# Volume per atom, formation energy and maximum atomic spin moment of crystals that contain nickel

I calculated the volume per atom, formation energy and maximum atomic spin moment of 8 crystals that contain nickel with PBE+U, using VASP, and the values are collected in the table below. Keep in mind that the mean atomic mass is not a computed result. It is fixed by the composition.

```
crystal             volume per atom (Å³)  formation energy (eV/atom)  max. spin moment of an atom (μB)  mean atomic mass (u)
FeNiW2O8 (C2/m)                     13.3                      -1.939                              3.75                 50.85
SrNi4O7 (C2/c)                      14.3                      -1.216                              2.02                 36.20
InNiAg2F7 (Imma)                    14.8                      -2.125                              1.84                 47.48
Ni3As4O14 (P-1)                     12.6                      -1.426                              1.76                 33.32
Sr5Cr4NiO14 (C2/m)                  13.5                      -2.494                              2.85                 38.70
GdMn2Co9Ni (Imm2)                   12.6                      -0.019                              7.03                 65.86
Li2NiW2O8 (P-1)                     10.8                      -2.166                              1.80                 43.71
SrLiNiF6 (P-31c)                    13.7                      -3.015                              2.34                 29.69
```

The volume per atom ranges from 10.8 Å³ for Li2NiW2O8 up to 14.8 Å³ for InNiAg2F7. As far as I can tell, knowing the mean atomic mass of a crystal in this set tells you little about its volume per atom.